Below are calculated values of the layer spacing, mean nearest-neighbour distance and energy above the bulk for 9 sheets that contain selenium. The method throughout was PET-OMat-S+D3(BJ), run in UPET 0.3.1.

```
crystal,form,layer spacing (Å),mean nearest-neighbour distance (Å),energy above the bulk (J/m²)
Hg3AsSe3SI,2 layers,4.88,2.53,0.4
Ga2In2Se3S,2 layers,8.10,2.53,0.3
GaIn5Se4S2,2 layers,8.20,2.55,0.3
HfSeS,3 layers,5.93,2.58,0.4
In2SeS,3 layers,8.21,2.60,0.3
Ga2In4TeSe5,2 layers,8.25,2.60,0.3
Y2Se3,2 layers,9.49,2.79,0.3
Bi2Se3,2 layers,9.54,2.90,0.4
Bi3SbTe5Se,2 layers,10.09,3.01,0.4
```

Layer spacing and mean nearest-neighbour distance broadly go together here: a larger layer spacing usually comes with a larger mean nearest-neighbour distance. Compare Ga2In2Se3S and HfSeS. Although Ga2In2Se3S has the larger layer spacing (8.10 Å, with 5.93 Å for HfSeS), its mean nearest-neighbour distance is smaller, at 2.53 Å against 2.58 Å.